## Calculated minimum direct gap, electron affinity and ionisation energy of films that contain chlorine

Below are 9 films that contain chlorine. Their minimum direct gap, electron affinity and ionisation energy were computed at the SCAN level with VASP. The geometries used here come from an earlier relaxation with r2SCAN.

| crystal | crystal structure | film | minimum direct gap (eV) | electron affinity (eV) | ionisation energy (eV) |
|---|---|---|---|---|---|
| CuAgCl2(001) | – | 11 Å, Cu at the surface | 1.19 | 4.6 | 5.383 |
| AgCl(001) | – | 11 Å, Ag at the surface | 2.60 | 4.3 | 5.808 |
| YH2Cl(11-20) | P6/mmm | 15.2 Å | 1.39 | 3.4 | 4.798 |
| LiAgCl2(001) | – | 11 Å, Li at the surface | 3.74 | 3.2 | 5.680 |
| NaAgCl2(001) | – | 11 Å, Na at the surface | 3.61 | 2.7 | 5.006 |
| CaCl2(111) | fluorite | 3.8 Å | 5.80 | 2.1 | 7.703 |
| Ba2PCl(11-20) | R-3m | 9.2 Å | 1.52 | 1.5 | 3.026 |
| SrCl2(110) | fluorite | 12.2 Å | 5.26 | 1.2 | 6.439 |
| CsCl(110) | CsCl type | 14.1 Å | 5.14 | 0.5 | 5.690 |

The ionisation energy and the minimum direct gap go roughly hand in hand here. A higher ionisation energy generally comes with a larger minimum direct gap. CuAgCl2(001) and Ba2PCl(11-20) run against this tendency. Although CuAgCl2(001) has the higher ionisation energy (5.383 eV, compared with 3.026 eV for Ba2PCl(11-20)), its minimum direct gap of 1.19 eV is smaller than the 1.52 eV of Ba2PCl(11-20).

We find the same kind of exception for AgCl(001) and LiAgCl2(001). Here AgCl(001) has the higher ionisation energy, 5.808 eV compared with 5.680 eV. Its minimum direct gap should then follow the tendency. Instead, the minimum direct gap of AgCl(001) is smaller, at 2.60 eV compared with 3.74 eV for LiAgCl2(001). For CaCl2(111) the ionisation energy is 7.703 eV, the highest value in the table. For Ba2PCl(11-20) it is 3.026 eV, the lowest value.